### Values of density, formation energy and volume per atom obtained for crystals of three elements

The following table contains the density, formation energy and volume per atom of 11 crystals of three elements. These values were obtained by calculation with PET-OMAD-S, run in UPET.

| crystal | structure | density (g/cm³) | formation energy (eV/atom) | volume per atom (Å³) |
|---|---|---|---|---|
| Si2Ge3Pb | Pmn2_1 | 5.5 | 0.15 | 24.207 |
| SiSn2C | Cm | 5.4 | 0.55 | 21.409 |
| WBiP | Pmn2_1 | 11.5 | 0.27 | 20.472 |
| Ti3Mo3Ge5 | Cm | 6.9 | -0.04 | 17.446 |
| Nb8As5P3 | P1 | 7.6 | -0.86 | 16.595 |
| TaWMo | I4mm | 15.8 | -0.12 | 16.140 |
| VW3Si8 | P2/m | 8.7 | -0.47 | 13.176 |
| NbAuN2 | R-3m | 10.1 | -0.45 | 13.016 |
| Ta6SiC5 | C2/m | 13.7 | -0.40 | 11.872 |
| ScGaN2 | C2/m | 5.7 | -1.09 | 10.361 |
| Li2SnN2 | P-3m1 | 5.3 | -0.38 | 10.012 |

A higher formation energy was usually found in the crystals whose volume per atom was larger. This tendency did not hold for Nb8As5P3 and Li2SnN2. Although Nb8As5P3 had the larger volume per atom (16.595 Å³ against 10.012 Å³), its formation energy of -0.86 eV/atom was lower than the -0.38 eV/atom of Li2SnN2.